# Electron affinity and mean nearest-neighbour distance of films that contain nitrogen

This table holds calculated electron affinity and mean nearest-neighbour distance for 12 films that contain nitrogen. The method is LDA, the program CP2K.

| crystal | crystal structure | film | electron affinity (eV) | mean nearest-neighbour distance (Å) |
|---|---|---|---|---|
| B3AsN2(100) | Imm2 | 5.7 Å | 3.478 | 1.518 |
| NaNO2(010) | Imm2 | 8.1 Å | 4.676 | 1.525 |
| Si15As2N18(0001) | – | 7 Å, As at the surface | 4.340 | 1.784 |
| Ge2SnN4(010) | P2_1/m | 4.8 Å | 5.986 | 1.801 |
| GaAlN2(11-20) | P3m1 | 6.3 Å | 3.762 | 1.826 |
| MgSnN2(11-20) | R3m | 5.1 Å | 5.136 | 1.969 |
| AlN(001) | rock salt | 6.1 Å | 1.564 | 1.990 |
| AlGa2N3(010) | Immm | 4.2 Å | 3.450 | 2.033 |
| Sc3Al2N5(001) | – | 11 Å, Al at the surface | 5.448 | 2.065 |
| InN(10-10) | wurtzite | 9.1 Å | 5.124 | 2.084 |
| GaInSbN(11-20) | R3m | 7.8 Å | 4.519 | 2.126 |
| Sc3In2N5(001) | – | 11 Å, In at the surface | 4.390 | 2.216 |

In this table, mean nearest-neighbour distance and electron affinity show no clear relation. MgSnN2(11-20) and AlN(001) have nearly the same mean nearest-neighbour distance, 1.969 Å and 1.990 Å, but clearly different electron affinities, 5.136 eV and 1.564 eV. The electron affinity is largest for Ge2SnN4(010) and smallest for AlN(001), at 5.986 eV and 1.564 eV.